## Table of elastic constant C11 and estimated Vickers hardness for crystals of three elements

We now look at 10 crystals of three elements. Their elastic constant C11 and estimated Vickers hardness, as given below, come from PBEsol calculations carried out in GPAW 26.7.0.

```
crystal,structure,C11 (GPa),estimated Vickers hardness (GPa)
In4SbAs3,P-43m,74,3.66
Al4Sb3As,P-43m,86,4.69
Al2InSb3,I-4m2,89,3.95
Al2GaSb3,I-4m2,99,4.50
Al4SbAs3,P-43m,100,5.45
In2AsP,P-4m2,107,4.45
Al2SbAs,P3m1,108,4.85
Al4As3P,P-43m,113,6.16
Al2AsP,R3m,144,6.38
Al3AsP2,I-4m2,148,6.54
```

Crystals with a higher estimated Vickers hardness mostly have a higher elastic constant C11 as well, although this is a tendency rather than a strict rule. An exception appears with Al4Sb3As and In2AsP. The elastic constant C11 of Al4Sb3As is lower (86 GPa, against 107 GPa for In2AsP), even though Al4Sb3As has the higher estimated Vickers hardness (4.69 GPa, against 4.45 GPa).